The 6 hydrogen interstitials considered here were each calculated with r2SCAN+D3(BJ), using the unnamed plane-wave code, and their maximum shift of a host atom, defect formation energy and maximum gap near the Fermi level are collected in the table.

```
crystal     crystal structure                                                                    defect  max. shift of a host atom (Å)  defect formation energy (eV)  max. gap near the Fermi level (eV)
LiHO                   P4/nmm                                          H interstitial, cell of 49 atoms                           1.79                           2.9                                 4.5
AlBN2                  Pmc2_1                                          H interstitial, cell of 65 atoms                           0.70                           3.4                                 2.8
GaN                  wurtzite  H interstitial, +2% biaxial strain in the (0001) plane, cell of 37 atoms                           0.66                           3.0                                 2.1
Cu3AgO2                  R-3m                                          H interstitial, cell of 25 atoms                           0.41                           1.0                                 0.8
SiGe3Sn2N8                R3m                                          H interstitial, cell of 29 atoms                           0.36                           1.7                                 2.0
AlGaO3                    R32                                          H interstitial, cell of 41 atoms                           0.23                           4.1                                 4.9
```

Of all entries, the H interstitial in LiHO has the largest maximum shift of a host atom and the H interstitial in AlGaO3 the smallest maximum shift of a host atom, at 1.79 Å and 0.23 Å respectively. Taken across the table, maximum gap near the Fermi level and maximum shift of a host atom vary without any evident pattern between them. Only neutral defects are considered, and the energies refer to exchange of atoms with the pure elements.